# Computed values of defect formation energy, outward shift of the neighbours, maximum shift of a host atom and maximum gap near the Fermi level: barium vacancies

Values of defect formation energy, outward shift of the neighbours, maximum shift of a host atom and maximum gap near the Fermi level are given for 9 barium vacancies. All were calculated with r2SCAN in VASP.

| crystal | crystal structure | defect | defect formation energy (eV) | mean outward shift of neighbours (Å) | max. shift of a host atom (Å) | max. gap near the Fermi level (eV) |
|---|---|---|---|---|---|---|
| BaCl2 | Pnma | Ba vacancy, cell of 23 atoms | 1.132 | −0.045 | 2.16 | 2.846 |
| BaBr2 | Pnma | Ba vacancy, cell of 23 atoms | 0.690 | −0.098 | 1.77 | 2.743 |
| Ba2BiSbCl2O4 | Amm2 | Ba vacancy (site 1 of 2), cell of 29 atoms | 8.697 | 0.165 | 0.86 | 1.741 |
| BaO | rock salt | Ba vacancy, cell of 31 atoms | 6.965 | 0.265 | 0.26 | 2.626 |
| BaClF | P4/nmm | Ba vacancy, cell of 23 atoms | 12.527 | 0.224 | 0.23 | 6.495 |
| Ba2ScTaO6 | P4/mmm | Ba vacancy, cell of 29 atoms | 9.108 | 0.071 | 0.15 | 1.593 |
| BaAlBO3F2 | P-62c | Ba vacancy, cell of 47 atoms | 12.763 | 0.109 | 0.14 | 7.132 |
| BaTiO3 | Amm2 | Ba vacancy, cell of 29 atoms | 9.957 | 0.037 | 0.10 | 2.414 |
| Ba2ZnWO6 | Fm-3m | Ba vacancy, cell of 39 atoms | 10.019 | 0.056 | 0.08 | 3.386 |

A higher defect formation energy mostly goes with a smaller maximum shift of a host atom in this set. Against the trend, the Ba vacancy in BaClF, although its defect formation energy (12.527 eV) is higher than that of the Ba vacancy in BaTiO3 (9.957 eV), has a maximum shift of a host atom of 0.23 Å, which is larger than the 0.10 Å of the Ba vacancy in BaTiO3.

Defect formation energy: 12.763 eV (the Ba vacancy in BaAlBO3F2) against 10.019 eV (the Ba vacancy in Ba2ZnWO6). Maximum shift of a host atom: 0.14 Å (the Ba vacancy in BaAlBO3F2) against 0.08 Å (the Ba vacancy in Ba2ZnWO6). Here too the defect formation energy of the Ba vacancy in BaAlBO3F2 is higher and its maximum shift of a host atom is larger, contrary to the tendency. The Ba vacancy in BaBr2 has the lowest defect formation energy in the table, at 0.690 eV. The highest defect formation energy, 12.763 eV, is found for the Ba vacancy in BaAlBO3F2. All defects are in the neutral charge state, and their energies are given for exchange of atoms with the pure elements.